Summary of change in volume per atom and distance to the site's neighbours for point defects in crystals that contain antimony

Below are 15 point defects in crystals that contain antimony. Their change in volume per atom and distance to the site's neighbours were calculated using PBE+D3 as implemented in CP2K 2026.2.

| crystal | crystal structure | defect | change in volume (%) | mean distance to neighbours (Å) |
|---|---|---|---|---|
| AlIn2Sb2As | Imm2 | 25% Se, −4.5% biaxial strain in the (001) plane | 0.372 | 2.7520 |
| AlGa3In2SbAs5 | Cm | Ge-doped, cell of 36 atoms | -0.641 | 2.5732 |
| In2Sb2Te5Se | Cm | 10% Bi | -0.696 | 3.0557 |
| Al2In2Sb2AsP | Pmm2 | 25% Sn | 3.999 | 2.7797 |
| BiSbTe2Se | R3m | 25% Ge | -2.304 | 2.9938 |
| AlGaIn2Sb4 | Cm | Hg-doped, cell of 32 atoms | 0.417 | 2.8060 |
| BiSbTe2 | P3m1 | As-doped, cell of 36 atoms | -0.782 | 2.8391 |
| Bi2Sb2Se3S3 | Pm | 8.33% P | -0.800 | 2.6989 |
| Sb2Te3 | R-3m | 7.14% Mg | -0.991 | 3.0277 |
| Ga3Sb2As | I-4m2 | Se-doped, cell of 30 atoms | 1.171 | 2.6455 |
| AlGa2Sb2As | Imm2 | Se-doped, cell of 30 atoms | -0.225 | 2.6139 |
| Sb2Te2S | P1 | Sn-doped, cell of 30 atoms | -0.443 | 2.6812 |
| AlInSbAs | R3m | P-doped, cell of 28 atoms | -0.797 | 2.5317 |
| GaInSbAs | Pmm2 | 12.5% Cd, −1.5% biaxial strain in the (001) plane | 0.587 | 2.7090 |
| AlInSbP | R3m | Se-doped, cell of 28 atoms | 2.049 | 2.7432 |

Across these crystals, the distance to the site's neighbours shows no clear trend with the change in volume per atom. At the top end, Al2In2Sb2AsP with 25% Sn reaches a change in volume per atom of 3.999 %, and at the bottom end BiSbTe2Se with 25% Ge has -2.304 %.